The table below lists the change in volume per atom and distance to the site's neighbours of 8 point defects in crystals that contain germanium, which I calculated with PET-MAD-S 1.6 in UPET.

\begin{tabular}{lrrrr}
\hline
crystal & crystal structure & defect & change in volume (\%) & mean distance to neighbours (Å) \\
\hline
SiGe2C & Pmm2 & B-doped, cell of 32 atoms & 0.858 & 2.0788 \\
GeSn7 & P-43m & P-doped, cell of 32 atoms & -0.105 & 2.6850 \\
Ti4Si3Ge & Fmmm & 16.7\% Al & 0.957 & 2.7767 \\
HfTiSi2Ge2 & F222 & 12.5\% Sn & 2.696 & 2.8884 \\
Si3Ge4C & R3m & Al-doped, cell of 32 atoms & 0.625 & 2.3694 \\
Si7Ge & Pm & P-doped, cell of 32 atoms & -0.612 & 2.3609 \\
Si2Ge5Sn3 & R3m & 20\% As & 1.589 & 2.5156 \\
V3Ge & Pm-3n & In-doped, cell of 32 atoms & 1.813 & 2.7513 \\
\hline
\end{tabular}

Crystals with a larger distance to the site's neighbours tend to have a larger change in volume per atom as well, although the trend is not without exceptions. For P-doped GeSn7 and B-doped SiGe2C, the trend is reversed: P-doped GeSn7 has the larger distance to the site's neighbours of the two (2.6850 Å and 2.0788 Å), but the change in volume per atom of P-doped GeSn7 (−0.105 %) is smaller than that of B-doped SiGe2C (0.858 %). HfTiSi2Ge2 with 12.5% Sn has the largest distance to the site's neighbours in the table, at 2.8884 Å, while the smallest distance to the site's neighbours, 2.0788 Å, belongs to B-doped SiGe2C.